This page collects calculated values of density of states near the Fermi level and work function for 12 films that contain oxygen. All calculations were carried out in Quantum ESPRESSO with WC. Structural relaxation was carried out beforehand with PBEsol, and the resulting structures were used without further change.

| crystal | crystal structure | film | DOS within 0.2 eV of the Fermi level (states/eV per atom) | work function (eV) |
|---|---|---|---|---|
| Sc2Se2O(0001) | – | 7 Å, Se at the surface | 0.653 | 4.87 |
| RuWO4(100) | – | 10 Å, O at the surface | 0.584 | 5.53 |
| RuO2(100) | rutile | 11.2 Å | 0.581 | 5.66 |
| Cr5Se4O6(001) | – | 7 Å, Se at the surface | 0.501 | 4.70 |
| Ru3W3Se2O10(100) | – | 10 Å, Se at the surface | 0.494 | 4.69 |
| NaMoO2(11-20) | R-3m | 8.5 Å | 0.366 | 2.42 |
| Ru3W3S2O10(100) | – | 10 Å, S at the surface | 0.361 | 4.85 |
| Cr5S4O6(001) | – | 7 Å, S at the surface | 0.326 | 5.35 |
| W2Ge3O10(001) | – | 7 Å, W at the surface | 0.287 | 3.64 |
| Sc2S2O(0001) | – | 7 Å, S at the surface | 0.219 | 5.63 |
| TiNbO4(100) | I-4m2 | 7.8 Å | 0.184 | 3.81 |
| CrO2(001) | – | 7 Å, O at the surface | 0.159 | 5.90 |

Of all entries, Sc2Se2O(0001) shows the highest density of states near the Fermi level (0.653 states/eV per atom). At the other end stands CrO2(001), with 0.159 states/eV per atom. Comparing the work function with the density of states near the Fermi level across the table reveals no consistent pattern. With work functions of 5.53 eV and 5.63 eV, RuWO4(100) and Sc2S2O(0001) are nearly alike in this respect, but their densities of states near the Fermi level, 0.584 states/eV per atom and 0.219 states/eV per atom, are clearly apart.